**Results for point defects in crystals that contain molybdenum: distance to the site's neighbours, change in volume per atom and density of states near the Fermi level**

Calculations with r2SCAN in the unnamed code yield the distance to the site's neighbours, change in volume per atom and density of states near the Fermi level of 17 point defects in crystals that contain molybdenum, which the table collects.

```
crystal,crystal structure,defect,mean distance to neighbours (Å),change in volume (%),DOS within 0.4 eV of the Fermi level (states/eV per atom)
MgMnMo2N4,P-3m1,25% C,2.1316,-1.3,0.16
MoN,P6_3/mmc,25% Na,2.4304,4.3,0.18
MoSi5C6,Cm,"N-doped, cell of 36 atoms",1.9166,-0.3,0.18
NbAl10Mo,R-3,"Si-doped, cell of 48 atoms",2.7842,-0.5,0.21
WMoSi2Ge2,Amm2,25% Hf,2.7254,2.2,0.22
Zr2Mo2SiC3,P6_3mc,8.33% Sc,2.3105,-0.3,0.36
WMoN2,P3m1,"S-doped, cell of 32 atoms",2.3056,2.8,0.39
ZrHf3Mo2N6,R3,"Na-doped, cell of 48 atoms",2.3676,0.6,0.40
MoP,WC type,"Hf-doped, cell of 36 atoms",2.5244,1.2,0.41
TaMoN2,P-3m1,"V-doped, cell of 32 atoms",2.1520,-0.7,0.41
Ti3Al2Mo3C4,P3m1,25% Sn,2.9834,2.0,0.44
MoAs,P6_3/mmc,"Sb-doped, cell of 32 atoms",2.7222,3.0,0.45
TiAl4Mo,Amm2,"Zn-doped, cell of 36 atoms",2.7997,-0.2,0.55
Mo5Ge3,I4/mcm,16.7% In,2.7471,3.3,0.56
Mo5Si3,I4/mcm,10% V,2.4976,-1.3,0.58
AlMo3C2,P6_3/mmc,25% Pb,3.0821,2.8,0.67
TiMoSi,Ima2,12.5% Ta,2.9492,0.7,0.69
```

No crystal here exceeds TiMoSi with 12.5% Ta in density of states near the Fermi level, and none falls below MgMnMo2N4 with 25% C. A higher density of states near the Fermi level is, for the most part, accompanied by a larger distance to the site's neighbours. The tendency does not hold for V-doped TaMoN2 and Si-doped NbAl10Mo. Although V-doped TaMoN2 has a higher density of states near the Fermi level (0.41 states/eV per atom, compared with 0.21 states/eV per atom), its distance to the site's neighbours is smaller: 2.1520 Å against 2.7842 Å. The 3 crystals that contain titanium have a mean density of states near the Fermi level of 0.56 states/eV per atom, the others one of 0.37 states/eV per atom.